Table of minimum direct gaps for crystals that contain selenium

For 10 crystals that contain selenium, the minimum direct gaps were calculated with LDA using CP2K 2026.2. The results are collected in the following table. The underlying structures are those obtained from an earlier relaxation with r2SCAN. No calculation is involved in the mean atomic mass, which is fixed by the chemical formula.

| crystal | structure | mean atomic mass (u) | minimum direct gap (eV) |
|---|---|---|---|
| BiSeI | Pnma | 138.3 | 1.394 |
| TlAgSe | Pnma | 130.4 | 0.490 |
| GaIn3Te2Se2 | C2 | 103.4 | 0.216 |
| In2Se3 | P6_1 | 93.3 | 0.903 |
| Zn3Te2Se | P3m1 | 88.4 | 0.510 |
| LaSeF | P6_3/mmc | 79.0 | 1.649 |
| MgZn2Se3 | P3m1 | 65.3 | 1.259 |
| CaSe | rock salt | 59.5 | 2.893 |
| Mg5Se2S3 | Cm | 37.6 | 2.534 |
| K3NaSe2O8 | P-3m1 | 30.4 | 3.776 |

Among the entries, K3NaSe2O8 has the largest minimum direct gap, at 3.776 eV, and GaIn3Te2Se2 has the smallest minimum direct gap, at 0.216 eV. In general, the mean atomic mass is lower where the minimum direct gap is larger. Against this tendency, BiSeI has a larger minimum direct gap than Zn3Te2Se (1.394 eV and 0.510 eV) but a higher mean atomic mass (138.3 u and 88.4 u).